The following table holds results for 17 films with (11-20) faces that contain silicon, namely their surface energy and mean nearest-neighbour distance. These were computed with MACE-MPA-0 in MACE 0.3.16.

| crystal | crystal structure | film | surface energy (J/m²) | mean nearest-neighbour distance (Å) |
|---|---|---|---|---|
| CaSiGe(11-20) | R3m | 5.9 Å | 0.9 | 2.60 |
| VSiC2(11-20) | P3m1 | 4.7 Å | 2.0 | 1.85 |
| SrAlSi(11-20) | P-6m2 | 6.4 Å | 0.9 | 2.73 |
| Si3GeSn2C4(11-20) | R3m | 3.4 Å | 0.9 | 1.93 |
| CaAlSi(11-20) | P-6m2 | 12.6 Å | 1.0 | 2.68 |
| Si3Ge2SnC2(11-20) | P3m1 | 9.0 Å | 0.6 | 2.10 |
| VCoNiSi3(11-20) | R3m | 7.6 Å | 1.7 | 2.30 |
| HfTaSi2(11-20) | R-3m | 3.7 Å | 1.6 | 2.54 |
| TaSiC2(11-20) | R3m | 8.0 Å | 1.7 | 1.90 |
| SiGePbC(11-20) | P3m1 | 5.7 Å | 0.7 | 2.07 |
| LaNi2Si(11-20) | R-3m | 6.0 Å | 1.3 | 2.45 |
| CoIrSi4(11-20) | R-3m | 7.8 Å | 1.5 | 2.32 |
| Fe2Si(11-20) | P-3m1 | 7.8 Å | 2.1 | 2.37 |
| ZnSiN2(11-20) | R-3m | 5.7 Å | 0.8 | 1.85 |
| ZnSiP2(11-20) | P3m1 | 5.6 Å | 0.4 | 2.27 |
| Si2GeSnC2(11-20) | P3m1 | 3.5 Å | 0.7 | 1.93 |
| WSiC2(11-20) | P6_3mc | 6.2 Å | 2.2 | 1.90 |

The values in the table do not show any clear tendency linking the surface energy with the mean nearest-neighbour distance. If only the 5 crystals that contain germanium are considered, the mean surface energy is 0.8 J/m². The remaining crystals give a mean of 1.4 J/m². Looking at the surface energy column, WSiC2(11-20) comes out on top with 2.2 J/m² and ZnSiP2(11-20) at the bottom with 0.4 J/m².